Calculated formation energy, volume per atom and minimum direct gap, crystals that contain oxygen

This entry records the formation energy, volume per atom and minimum direct gap of 7 crystals that contain oxygen. The values came from r2SCAN calculations run in VASP 6.6.1.

\begin{tabular}{lrrr}
\hline
crystal & formation energy (eV/atom) & volume per atom (Å³) & minimum direct gap (eV) \\
\hline
KScTi2O6 (Pmm2) & -3.266 & 12.476 & 3.608 \\
Sr2ZrHfO6 (P4mm) & -3.657 & 14.077 & 4.161 \\
VCu3O4 (I-42m) & -1.376 & 11.528 & 0.560 \\
ZnWO4 (P2/c) & -2.148 & 11.031 & 3.279 \\
W3MoO12 (Pmmm) & -2.208 & 13.764 & 0.689 \\
MgTaVO6 (Cm) & -2.872 & 11.674 & 2.712 \\
InAgW2O8 (P2/c) & -1.986 & 12.642 & 2.331 \\
\hline
\end{tabular}

In most cases, a crystal with a higher formation energy showed a smaller minimum direct gap. ZnWO4 and W3MoO12 were one exception. Although ZnWO4 had the higher formation energy (−2.148 eV/atom, against −2.208 eV/atom for W3MoO12), its minimum direct gap of 3.279 eV was larger than the 0.689 eV of W3MoO12. At the top of the range for minimum direct gap stood Sr2ZrHfO6 with 4.161 eV, and at the bottom stood VCu3O4 with 0.560 eV.